### Log entry, sheets that contain tantalum: energy above the bulk, layer spacing and work function

What follows are 11 sheets that contain tantalum with their energy above the bulk, layer spacing and work function. Every value comes from our own LDA calculations in SIESTA 5.4.2.

```
crystal       form  energy above the bulk (J/m²)  layer spacing (Å)  work function (eV)
TaMoSe4   2 layers                         0.424             6.1839                 5.8
TaWS4     2 layers                         0.389             5.8329                 5.9
TaMoS4    2 layers                         0.384             5.8753                 6.2
TaPtSeS3  2 layers                         0.359             5.6737                 5.1
TaSbSe4   3 layers                         0.353             6.1017                 5.6
HfTaSe4   3 layers                         0.348             6.0193                 5.2
TaSnSe4   2 layers                         0.348             5.8191                 5.6
TaSnS4    2 layers                         0.332             5.4711                 5.8
TaNbO4    2 layers                         0.320             4.7264                 7.2
Ta2PdS6   2 layers                         0.319             5.6108                 5.8
TaNbPdS6  2 layers                         0.317             5.6269                 5.8
```

The energy above the bulk ranges from 0.317 J/m² for TaNbPdS6 up to 0.424 J/m² for TaMoSe4. There is a rough trend in the table: a higher energy above the bulk mostly comes with a larger layer spacing. Take TaWS4 (energy above the bulk 0.389 J/m², layer spacing 5.8329 Å) and TaSbSe4 (energy above the bulk 0.353 J/m², layer spacing 6.1017 Å). The first has the higher energy above the bulk, but its layer spacing is smaller, which goes against the trend.